Computed volume per atom, minimum optical phonon frequency, formation energy and maximum zone-centre phonon frequency without LO shift across crystals of space group Pmm2

Calculated with PET-OMat-S in UPET, the volume per atom, minimum optical phonon frequency, formation energy and maximum zone-centre phonon frequency without LO shift of 10 crystals of space group Pmm2 are collected in the table below.

```
crystal      volume per atom (Å³)  min. optical phonon at Γ (cm⁻¹)  formation energy (eV/atom)  max. phonon at Γ, no LO shift (cm⁻¹)
RbLuTeSe                   44.571                               25                     -1.2808                                172.95
NbAgIrMo                   16.162                               38                      0.0595                                234.62
NbCo2Ru                    13.072                              101                     -0.1282                                237.99
TaNb3Bi2As2                20.644                               47                     -0.0482                                241.75
MnFeNiPd                   13.076                              133                     -0.0460                                248.73
Fe2Ni3Pd2Ru                12.681                              120                      0.0499                                251.26
Mg2Zn2Te3S                 29.144                               43                     -0.7440                                325.68
Al6Sb5P                    28.421                               49                     -0.2008                                392.61
Ti2VMoSi4                  14.525                              125                     -0.3862                                422.06
BaTiH2S2                   15.578                               93                     -0.9011                               1466.36
```

Of all entries, RbLuTeSe has the largest volume per atom at 44.571 Å³, while Fe2Ni3Pd2Ru has the smallest at 12.681 Å³. By and large, volume per atom decreases as minimum optical phonon frequency increases across these crystals.

One exception: MnFeNiPd has the higher minimum optical phonon frequency (133 cm⁻¹ against 120 cm⁻¹ for Fe2Ni3Pd2Ru), yet its volume per atom (13.076 Å³) is larger than that of Fe2Ni3Pd2Ru (12.681 Å³). Comparing Al6Sb5P with NbAgIrMo gives another exception. The minimum optical phonon frequency is higher for Al6Sb5P (49 cm⁻¹, compared with 38 cm⁻¹ for NbAgIrMo), yet the volume per atom of Al6Sb5P is larger (28.421 Å³, compared with 16.162 Å³ for NbAgIrMo).